Crystals that contain caesium: minimum direct gaps

Here we give the minimum direct gaps of 11 crystals that contain caesium. The values come from r2SCAN calculations in the unnamed plane-wave code. We did not relax the structures again. They had been relaxed with PBEsol before. The mean atomic mass needs no calculation. The formula fixes it.

| crystal | minimum direct gap (eV) | mean atomic mass (u) |
|---|---|---|
| Cs2Pt3Se2S2 (Fmm2) | 1.78 | 119.24 |
| Cs3Rb3IBr2Cl3 (Cmm2) | 5.12 | 87.35 |
| Cs2Ag4IBrCl4 (Pm) | 2.63 | 87.16 |
| CsAg3S2 (C2/m) | 0.81 | 86.77 |
| Cs5RbCl6 (P-3m1) | 5.64 | 80.23 |
| Cs4P2S5 (Cm) | 2.49 | 68.54 |
| CsRbBi2F8 (P2/m) | 5.17 | 65.69 |
| Cs2RbInF6 (Fm-3m) | 6.61 | 58.01 |
| CsCuH2O2 (C2) | 2.92 | 38.41 |
| CsAs4F13 (I-4) | 6.03 | 37.75 |
| CsKAs2F12 (P-1) | 6.32 | 34.36 |

The minimum direct gap and the mean atomic mass tend to move in opposite ways. A larger minimum direct gap usually comes with a lower mean atomic mass. Among the departures from this tendency is Cs3Rb3IBr2Cl3. Its minimum direct gap of 5.12 eV exceeds the 2.49 eV of Cs4P2S5, whereas its mean atomic mass (87.35 u) is higher than the 68.54 u found for Cs4P2S5. A further case does not fit either. For Cs5RbCl6 the minimum direct gap is 5.64 eV, and for CsCuH2O2 it is 2.92 eV. The minimum direct gap of Cs5RbCl6 is therefore larger. Its mean atomic mass, however, is higher: 80.23 u for Cs5RbCl6 and 38.41 u for CsCuH2O2. The minimum direct gap is largest for Cs2RbInF6 (6.61 eV) and smallest for CsAg3S2 (0.81 eV).